Effective hole mass, effective electron mass and volume per atom across a set of crystals that contain nitrogen

Calculations with WC in SIESTA provide the effective hole mass, effective electron mass and volume per atom of the 10 crystals that contain nitrogen gathered in the table below.

| crystal | hole mass (mₑ) | electron mass (mₑ) | volume per atom (Å³) |
|---|---|---|---|
| Sc2AlInN4 (P3m1) | 0.647 | 0.25 | 13.636 |
| Sc5InN6 (Cm) | 0.412 | 0.52 | 13.501 |
| Ge2N2O (Cc) | 1.971 | 0.33 | 13.371 |
| Zr3Hf3N8 (R-3m) | 0.596 | 0.24 | 13.250 |
| Sc5AlN6 (P-6m2) | 0.351 | 0.42 | 12.737 |
| HfCdN2 (I4_1/amd) | 0.560 | 0.20 | 12.589 |
| VZn3N3 (P6_3/mmc) | 0.165 | 0.16 | 11.779 |
| Zr3Si3N8 (R-3m) | 0.626 | 0.49 | 10.962 |
| Al2GaB3N6 (P3m1) | 0.716 | 0.59 | 8.390 |
| BN (wurtzite) | 0.700 | 0.41 | 5.951 |

As far as this set of crystals is concerned, the volume per atom gives no clear indication of the effective electron mass.